Formation energy, density of states near the Fermi level and band gap of crystals that contain oxygen

For 6 crystals that contain oxygen, the formation energy, density of states near the Fermi level and band gap were calculated with PBE, using the unnamed code. The results are gathered in the table below. With PBE, calculated band gaps tend to come out smaller than the measured values.

```
crystal    structure  formation energy (eV/atom)  DOS within 0.2 eV of the Fermi level (states/eV per atom)  band gap (eV)
KLaV2O6       P4/mmm                       −2.63                                                      0.305           0.00
Y2BiO2        I4/mmm                       −2.69                                                      0.125           0.00
MgCd2CuO4       P3m1                       −1.18                                                      0.458           0.00
TaSnPb2O6     P4/mmm                       −1.68                                                      0.289           0.00
CuHgPb2O4     P4/mmm                       −0.70                                                      0.106           0.00
SrFe2SnO6     P4/mmm                       −1.52                                                      0.306           0.00
```

The formation energy of CuHgPb2O4, −0.70 eV/atom, is the highest in the table, while that of Y2BiO2, −2.69 eV/atom, is the lowest. Knowing the density of states near the Fermi level of a crystal here tells us little about its formation energy. KLaV2O6 and SrFe2SnO6 have nearly the same density of states near the Fermi level (0.305 states/eV per atom and 0.306 states/eV per atom), but clearly different formation energies: −2.63 eV/atom and −1.52 eV/atom.